The following table summarises calculated formation energies for 9 crystals of space group C2/m, obtained with PBEsol in GPAW 26.7.0. The mean atomic mass given in the table is not a calculated result but follows directly from the chemical formula.

```
crystal        formation energy (eV/atom)  mean atomic mass (u)
CaZrCo4Si4                         -0.751                 47.94
Sc5InN6                            -1.685                 35.30
Nb6C5                              -0.718                 56.14
MgHgO10                             0.242                 32.07
FeNiO2                             -0.730                 36.63
TiNbN2                             -1.566                 42.20
Li8AlGaIn4As2                      -0.310                 47.58
YSc6InN8                           -1.726                 36.59
ZnNiS2                             -0.407                 47.05
```

Here the formation energy varies without any evident dependence on the mean atomic mass.

It should be kept in mind that such calculations say nothing about whether each of these crystals can be made. Some are known only on paper.